Below are the minimum optical phonon frequency and bulk modulus of 11 crystals of space group Pmm2. The values are results of MACE-MPA-0 calculations carried out with MACE 0.3.16.

| crystal | min. optical phonon at Γ (cm⁻¹) | bulk modulus (GPa) |
|---|---|---|
| FeCo2Ni | 102.3 | 175.77 |
| Co2NiRh | 113.9 | 219.09 |
| TiTaSi2 | 44.8 | 114.97 |
| GaTlAsP | 47.7 | 58.41 |
| GaIn3Sb4 | 41.6 | 42.88 |
| Co6NiRu | 106.2 | 211.36 |
| In2NiCuAg4 | 48.7 | 89.05 |
| Rh5Re3 | 80.1 | 317.83 |
| Ti2Al3Ni | 86.8 | 130.63 |
| TaW3C2N2 | 92.2 | 335.44 |
| NbCrW2C4 | 133.4 | 349.73 |

For most crystals in the table, a higher bulk modulus corresponds to a higher minimum optical phonon frequency. This does not hold for Rh5Re3 and FeCo2Ni: Rh5Re3 has the higher bulk modulus of the two, 317.83 GPa compared with 175.77 GPa, while its minimum optical phonon frequency of 80.1 cm⁻¹ is lower than the 102.3 cm⁻¹ of FeCo2Ni. Of all crystals in the table, NbCrW2C4 has the highest minimum optical phonon frequency, at 133.4 cm⁻¹. GaIn3Sb4 has the lowest, at 41.6 cm⁻¹.